The table below collects the densities of states near the Fermi level for 7 crystals that contain lithium, computed with AM05 in VASP. One thing to keep in mind is that the structures were relaxed beforehand with a different method, PBE. As for the mean atomic mass, that's read straight off the formula rather than computed.

<table>
<tr><th>crystal</th><th>mean atomic mass (u)</th><th>DOS within 0.2 eV of the Fermi level (states/eV per atom)</th></tr>
<tr><td>LiMnAs (P4/nmm)</td><td>46</td><td>0.46</td></tr>
<tr><td>LiTiPbH6 (F-43m)</td><td>30</td><td>0.42</td></tr>
<tr><td>LiCoAs (P4/nmm)</td><td>47</td><td>0.79</td></tr>
<tr><td>LiLa2NiSb4 (P-4m2)</td><td>104</td><td>0.42</td></tr>
<tr><td>NaLiMn2S4 (Pmm2)</td><td>34</td><td>0.45</td></tr>
<tr><td>Li2PtSb (F-43m)</td><td>83</td><td>0.31</td></tr>
<tr><td>LiFeAs (P4/nmm)</td><td>46</td><td>0.81</td></tr>
</table>

Sorting these crystals by density of states near the Fermi level tells us nothing clear about their mean atomic mass.